This table covers 12 films that contain germanium. The ionisation energy and minimum direct gap shown for each were calculated with r2SCAN, with the unnamed code as the code.

```json
[
  {"crystal": "ZrGeO4(010)", "crystal structure": "Cmmm", "film": "13.4 Å", "ionisation energy (eV)": 7.661, "minimum direct gap (eV)": 1.83},
  {"crystal": "SiGeO4(010)", "crystal structure": "Cmmm", "film": "12.3 Å", "ionisation energy (eV)": 8.127, "minimum direct gap (eV)": 3.18},
  {"crystal": "Si2GeC(11-20)", "crystal structure": "P3m1", "film": "3.5 Å", "ionisation energy (eV)": 4.727, "minimum direct gap (eV)": 0.28},
  {"crystal": "BaLi2GeS4(100)", "crystal structure": "I-42m", "film": "10.0 Å", "ionisation energy (eV)": 6.360, "minimum direct gap (eV)": 2.71},
  {"crystal": "Ti2GeSnO8(001)", "crystal structure": "Immm", "film": "9.8 Å", "ionisation energy (eV)": 7.443, "minimum direct gap (eV)": 1.81},
  {"crystal": "Si2Ge3Sn(11-20)", "crystal structure": "P3m1", "film": "8.0 Å, H-capped", "ionisation energy (eV)": 4.667, "minimum direct gap (eV)": 1.41},
  {"crystal": "Ag2GeTeS2(100)", "crystal structure": "Imm2", "film": "4.1 Å", "ionisation energy (eV)": 5.454, "minimum direct gap (eV)": 1.67},
  {"crystal": "Si3Ge2(001)", "crystal structure": "C2/m", "film": "16.1 Å, H-capped", "ionisation energy (eV)": 4.827, "minimum direct gap (eV)": 1.22},
  {"crystal": "Al2SiGeO7(010)", "crystal structure": "Cm", "film": "7.8 Å", "ionisation energy (eV)": 7.674, "minimum direct gap (eV)": 3.70},
  {"crystal": "CdGeAs2(110)", "crystal structure": "I-42d", "film": "4.2 Å", "ionisation energy (eV)": 5.541, "minimum direct gap (eV)": 1.18},
  {"crystal": "Cu2GeSe3(010)", "crystal structure": "Cc", "film": "11.9 Å", "ionisation energy (eV)": 4.902, "minimum direct gap (eV)": 0.31},
  {"crystal": "Si3Ge(100)", "crystal structure": "C2", "film": "10.1 Å, H-capped", "ionisation energy (eV)": 4.367, "minimum direct gap (eV)": 0.58}
]
```

The minimum direct gap and the ionisation energy mostly move together here. A crystal with a larger minimum direct gap usually also has a higher ionisation energy. For Si2Ge3Sn(11-20) against Cu2GeSe3(010) it works the other way: the larger minimum direct gap belongs to Si2Ge3Sn(11-20) (1.41 eV against 0.31 eV), but the ionisation energy of Si2Ge3Sn(11-20) is lower (4.667 eV against 4.902 eV). A further exception shows up for Si3Ge(100) and Si2GeC(11-20). With 0.58 eV against 0.28 eV, Si3Ge(100) has the larger minimum direct gap of the two, while its ionisation energy (4.367 eV) is lower than that of Si2GeC(11-20) (4.727 eV). The minimum direct gap is largest for Al2SiGeO7(010) (3.70 eV) and smallest for Si2GeC(11-20) (0.28 eV). On average, the minimum direct gap is 2.63 eV for the 4 crystals that contain oxygen and 1.17 eV for all others.